### Survey of lattice parameter a, maximum zone-centre phonon frequency without LO shift, density of states near the Fermi level and net spin moment per atom across crystals of the CsCl type

This table reports calculated lattice parameter a, maximum zone-centre phonon frequency without LO shift, density of states near the Fermi level and net spin moment per atom for 10 crystals of the CsCl type. All values come from LDA calculations performed in VASP.

| crystal | a (Å) | max. phonon at Γ, no LO shift (cm⁻¹) | DOS within 0.2 eV of the Fermi level (states/eV per atom) | net moment per atom (μB) |
|---|---|---|---|---|
| MnAl | 2.88 | 354.14 | 1.09 | 0.866 |
| TmHg | 3.61 | 91.71 | 5.28 | 0.608 |
| CoSi | 2.73 | 286.01 | 0.97 | 0.103 |
| ErCd | 3.64 | 118.70 | 5.35 | 1.163 |
| MnAg | 3.10 | 206.37 | 0.91 | 1.926 |
| CoRh | 2.88 | 231.93 | 2.14 | 1.114 |
| TmMg | 3.73 | 210.70 | 5.47 | 0.570 |
| FePd | 2.96 | 180.34 | 1.54 | 1.625 |
| MnRh | 2.95 | 239.55 | 0.79 | 1.965 |
| TmZn | 3.44 | 145.67 | 4.84 | 0.593 |

With a density of states near the Fermi level of 5.47 states/eV per atom, TmMg stands at the top of the set. MnRh stands at the bottom, with 0.79 states/eV per atom. For most pairs of crystals in the table, the one with the higher density of states near the Fermi level also has the larger lattice parameter a. One departure from the trend concerns CoRh and MnAg. With 2.14 states/eV per atom against 0.91 states/eV per atom, CoRh has the higher density of states near the Fermi level, but its lattice parameter a (2.88 Å) is smaller than that of MnAg (3.10 Å). The mean density of states near the Fermi level is 5.20 states/eV per atom for the 3 entries that contain thulium and 1.83 states/eV per atom for all other entries.